# The formation energy and band gap of crystals of space group C222 that contain sulfur

In the following table I have gathered the formation energy and band gap of 7 crystals of space group C222 that contain sulfur, which were obtained from PBE calculations carried out in Quantum ESPRESSO 7.5.

| crystal | formation energy (eV/atom) | band gap (eV) |
|---|---|---|
| Zn6Te4SeS | −0.53 | 0.956 |
| Cd6TeSeS4 | −0.59 | 0.619 |
| Cd10TeSe8S | −0.60 | 0.473 |
| Zr2HfTiS8 | −1.38 | 0.177 |
| ZnCdHg8S10 | −0.27 | 0.000 |
| Ti8SeC2S | −0.51 | 0.000 |
| ZrTi3S8 | −1.22 | 0.000 |

Taking only the 3 crystals that contain tellurium, the mean band gap is 0.683 eV, while for the remaining crystals it is 0.044 eV. Knowing the band gap of a crystal in this table does not give a clear indication of its formation energy. Calculations like these do not establish whether all of the crystals can be made in practice, and some of them exist only on paper.